The table below lists the lattice parameter c, density and mean nearest-neighbour distance of 6 crystals of space group P3m1, calculated with vdW-DF-cx in Quantum ESPRESSO 7.5. Mean atomic mass in the table comes from the chemical formula, not from the calculations.

| crystal | c (Å) | density (g/cm³) | mean nearest-neighbour distance (Å) | mean atomic mass (u) |
|---|---|---|---|---|
| HgPbTe2 | 8.814 | 6.851 | 2.900 | 166 |
| HgCdTe2 | 7.582 | 6.738 | 2.831 | 142 |
| HgZnTe2 | 7.378 | 6.861 | 2.694 | 130 |
| TaWN2 | 6.212 | 13.285 | 1.968 | 98 |
| RuWN2 | 6.436 | 11.576 | 2.011 | 78 |
| AlWN2 | 5.795 | 8.943 | 1.897 | 60 |

Where lattice parameter c is larger, density is usually lower. Against the tendency, HgPbTe2 shows a larger lattice parameter c than HgCdTe2 (8.814 Å vs. 7.582 Å), while its density is higher (6.851 g/cm³ vs. 6.738 g/cm³).